**Calculated density, formation energy and mean nearest-neighbour distance for crystals of three elements**

We calculated the density, formation energy and mean nearest-neighbour distance of 9 crystals of three elements with PBEsol, using GPAW 26.7.0, and collect the values below. No calculation was needed for the mean atomic mass, which follows from the formula.

| crystal | structure | density (g/cm³) | formation energy (eV/atom) | mean atomic mass (u) | mean nearest-neighbour distance (Å) |
|---|---|---|---|---|---|
| ZrSO | P-4m2 | 4.1 | -2.086 | 46 | 2.1942 |
| CdGeO3 | R-3 | 6.8 | -1.529 | 47 | 1.9594 |
| Ti2TaN3 | R32 | 8.9 | -1.477 | 53 | 2.1529 |
| Mg3TeSe2 | P3m1 | 3.5 | -1.068 | 60 | 2.6036 |
| Y2TlP3 | P-6m2 | 5.8 | -0.804 | 79 | 2.8009 |
| CdHgS2 | Cm | 6.2 | -0.430 | 94 | 2.5271 |
| ScNbSn4 | F222 | 8.0 | -0.355 | 102 | 2.9051 |
| MgGeN2 | P-6m2 | 4.7 | -0.232 | 31 | 2.0236 |
| NbBiTe4 | Imma | 7.0 | -0.201 | 135 | 2.8350 |

The mean nearest-neighbour distance is largest for ScNbSn4 at 2.9051 Å and smallest for CdGeO3 at 1.9594 Å. In most pairs of crystals, the one with the larger mean nearest-neighbour distance also has the higher mean atomic mass.

An exception appears between ZrSO (mean nearest-neighbour distance 2.1942 Å, mean atomic mass 46 u) and CdGeO3 (mean nearest-neighbour distance 1.9594 Å, mean atomic mass 47 u). The mean nearest-neighbour distance is larger for ZrSO, but its mean atomic mass is lower. With mean nearest-neighbour distances of 2.8009 Å and 2.8350 Å, Y2TlP3 and NbBiTe4 are close in mean nearest-neighbour distance. Their mean atomic masses differ clearly, at 79 u and 135 u.